# A table of density and mean nearest-neighbour distance for crystals of space group P4/nmm

For this part of the report we calculated the density and mean nearest-neighbour distance of 16 crystals of space group P4/nmm using PBEsol in VASP 6.6.1, and the results are collected in the table. The mean atomic mass column is simply worked out from each formula. Whether all of these crystals can be made is not something these calculations answer, and a few exist only on paper.

| crystal | density (g/cm³) | mean nearest-neighbour distance (Å) | mean atomic mass (u) |
|---|---|---|---|
| CaScSi | 2.6 | 2.867 | 37.71 |
| BaSrNiAsO6 | 6.5 | 2.055 | 45.46 |
| ZrCoP2 | 6.3 | 2.415 | 53.03 |
| CaTi2Ga2 | 4.5 | 2.699 | 55.05 |
| AlInFe2Co4 | 8.5 | 2.475 | 61.15 |
| NbAgSi2 | 7.0 | 2.623 | 64.24 |
| SrNi2As2 | 7.0 | 2.559 | 70.97 |
| MgMnSb2 | 6.2 | 2.839 | 80.69 |
| NaTlO | 6.7 | 2.322 | 81.12 |
| CaCd3Ge | 6.4 | 2.809 | 89.99 |
| ZrIn | 7.6 | 2.982 | 103.02 |
| CuBiTeO | 9.1 | 2.486 | 104.03 |
| LiAuSb | 8.2 | 2.770 | 108.56 |
| NiPtAs | 13.0 | 2.407 | 109.56 |
| Hg2SeS | 9.8 | 2.714 | 128.05 |
| ZrPdPb2 | 11.6 | 2.924 | 153.01 |

Most of the time, the crystals whose mean atomic mass is higher are also the ones whose density is higher. This does not hold for CaCd3Ge and AlInFe2Co4, though: the mean atomic mass of CaCd3Ge is higher (89.99 u compared with 61.15 u), yet its density is lower than that of AlInFe2Co4 (6.4 g/cm³ compared with 8.5 g/cm³). Density is the mean atomic mass over the volume per atom. For CaCd3Ge the atoms are heavier than for AlInFe2Co4, but they also take up more room (23.342 Å³ against 11.934 Å³), and this is why CaCd3Ge ends up less dense. MgMnSb2 compared with BaSrNiAsO6 does not follow the tendency either. With 80.69 u against 45.46 u, MgMnSb2 has the higher mean atomic mass, yet MgMnSb2 has a density of 6.2 g/cm³, which is lower than the 6.5 g/cm³ we got for BaSrNiAsO6. MgMnSb2 is less dense than BaSrNiAsO6 because its volume per atom of 21.594 Å³ is larger than the 11.544 Å³ of BaSrNiAsO6. The bigger volume more than cancels out the heavier atoms. The mean atomic mass is almost the same for LiAuSb (108.56 u) and NiPtAs (109.56 u), while the density differs clearly: 8.2 g/cm³ against 13.0 g/cm³.